# Crystals of three elements: mean nearest-neighbour distance, effective hole mass and minimum direct gap

I calculated the mean nearest-neighbour distance, effective hole mass and minimum direct gap for 11 crystals of three elements with PBE, using VASP, and put the results in the table below. The values for mean atomic mass follow from the formula alone and weren't calculated.

```
crystal	structure	mean atomic mass (u)	mean nearest-neighbour distance (Å)	hole mass (mₑ)	minimum direct gap (eV)
LiGaO2	Pna2_1	27.2	1.901	1.157	3.2
Si7GeSn2	Cm	50.7	2.422	0.153	0.5
Na2GeO3	Cmc2_1	27.8	1.963	3.420	3.1
Li3InO2	R-3m	27.9	1.928	1.463	1.3
Zn5CdO6	Pmm2	44.6	2.020	0.237	0.4
KTaO3	R-3	53.6	2.095	2.312	4.6
Al3GaO6	Pm	24.7	1.892	0.771	3.1
Y3TaO7	Cmcm	50.9	2.104	1.753	3.6
Ge3SnO8	Immm	38.7	1.923	1.375	0.9
Cs3ICl2	P-6m2	99.4	3.625	2.250	3.7
ScInO3	P2/m	41.6	2.108	0.630	1.4
```

Crystals with a larger minimum direct gap mostly have a larger effective hole mass as well, though not in every case. A case that breaks the pattern is Al3GaO6. Its minimum direct gap is larger than that of Li3InO2 (3.1 eV vs. 1.3 eV), and still its effective hole mass is smaller, 0.771 mₑ against 1.463 mₑ for Li3InO2. At the top end for effective hole mass is Na2GeO3 with 3.420 mₑ. At the bottom is Si7GeSn2 with 0.153 mₑ.